Volume per atom and band gap of crystals of space group P1

The table lists volume per atom and band gap for 8 crystals of space group P1. All values are calculated with PBEsol in VASP.

| crystal | volume per atom (Å³) | band gap (eV) |
|---|---|---|
| B4AsPN2 | 10.124 | 0.0 |
| ZrHf2TiO8 | 11.026 | 2.9 |
| Y2TaNbO8 | 11.729 | 2.7 |
| Y2Sc2InN5 | 12.750 | 0.7 |
| AlGaIn2N4 | 13.142 | 0.5 |
| Ba2PbAs2O8 | 15.518 | 3.5 |
| AlCuS2 | 18.136 | 0.8 |
| Cu2HgGeS4 | 19.845 | 0.0 |

Volume per atom and band gap show no clear relation in this table. Crystals that contain oxygen (3 of them) average 3.0 eV in band gap, against 0.4 eV for the others. PBEsol tends to give band gaps below the measured values.